Results for crystals of space group C2/m: degree of spin polarisation near the Fermi level, formation energy and density

Calculations with PBE, carried out in the unnamed code, provided the degree of spin polarisation near the Fermi level, formation energy and density of the 7 crystals of space group C2/m given in the table.

| crystal | degree of spin polarisation (%) | formation energy (eV/atom) | density (g/cm³) |
|---|---|---|---|
| FeCo | 59.1 | -0.027 | 8.319 |
| Cr2GaAuO4 | 27.4 | -1.393 | 7.472 |
| Ni3Pt2 | 66.0 | -0.072 | 14.501 |
| Nb4CrN5 | 6.7 | -0.842 | 7.830 |
| Cr2AuRuO4 | 63.9 | -1.121 | 8.261 |
| FeNiPd2O4 | 24.2 | -0.780 | 7.493 |
| FePd | 61.4 | -0.044 | 9.697 |

The highest density in the table is found for Ni3Pt2, at 14.501 g/cm³, and the lowest for Cr2GaAuO4, at 7.472 g/cm³. Where the degree of spin polarisation near the Fermi level is higher, the density is mostly higher too. An exception to this trend is Cr2GaAuO4: its degree of spin polarisation near the Fermi level is higher than that of Nb4CrN5 (27.4 % vs 6.7 %), yet its density is lower (7.472 g/cm³ vs 7.830 g/cm³).